## Crystals of space group R-3: lattice parameter a and density

Each row is one of 6 crystals of space group R-3. The columns hold lattice parameter a and density. The values come from rMS-RPBEl calculations run in VASP 6.6.1.

| crystal | a (Å) | density (g/cm³) |
|---|---|---|
| MgSiSe3 | 6.4258 | 4.439 |
| Ba2BiSbO6 | 6.1381 | 7.202 |
| ZnGeH6 | 4.9092 | 2.859 |
| MgGeSe3 | 6.6187 | 4.805 |
| BaBiO3 | 6.2576 | 7.648 |
| BaSbO3 | 6.0581 | 6.516 |

No clear trend links lattice parameter a and density in these data. The lattice parameter a ranges from 4.9092 Å for ZnGeH6 to 6.6187 Å for MgGeSe3.